# Band gap, ionisation energy and electron affinity in a set of films that contain sodium

The following table covers 11 films that contain sodium. Their band gap, ionisation energy and electron affinity are not measured values but results of PBEsol calculations that I carried out with Quantum ESPRESSO.

| crystal | crystal structure | film | band gap (eV) | ionisation energy (eV) | electron affinity (eV) |
|---|---|---|---|---|---|
| NaMgF3(100) | Pnma | 5.5 Å | 5.9 | 7.8 | 1.93 |
| NaClO3(001) | P2_1/m | 12.4 Å | 5.0 | 6.7 | 1.76 |
| NaNbO3(10-11) | R-3 | 13.3 Å | 3.9 | 6.5 | 2.69 |
| Na2SO4(010) | Fddd | 4.9 Å | 4.6 | 6.4 | 1.84 |
| NaCl(110) | rock salt | 11.9 Å | 4.4 | 6.3 | 1.90 |
| NaAgH2F4(010) | C2/m | 8.8 Å | 2.7 | 5.8 | 3.08 |
| Na2AgH3S3(100) | – | 11 Å, Ag at the surface | 1.7 | 5.7 | 4.02 |
| Na2ZnGeO4(110) | C222_1 | 10.9 Å | 2.7 | 5.5 | 2.82 |
| Na2PS3(110) | C2/m | 16.7 Å | 2.8 | 5.0 | 2.22 |
| Na2HCl(11-20) | R-3m | 5.6 Å | 3.0 | 4.6 | 1.55 |
| Na3LiO2(111) | – | 13 Å, Li at the surface | 2.1 | 4.3 | 2.14 |

The table shows a general trend of larger band gaps in crystals with higher ionisation energies. Compared with Na2HCl(11-20), Na2AgH3S3(100) has a higher ionisation energy, 5.7 eV against 4.6 eV. Its band gap, however, is smaller: 1.7 eV for Na2AgH3S3(100) and 3.0 eV for Na2HCl(11-20). The ionisation energy ranges from 4.3 eV for Na3LiO2(111) to 7.8 eV for NaMgF3(100).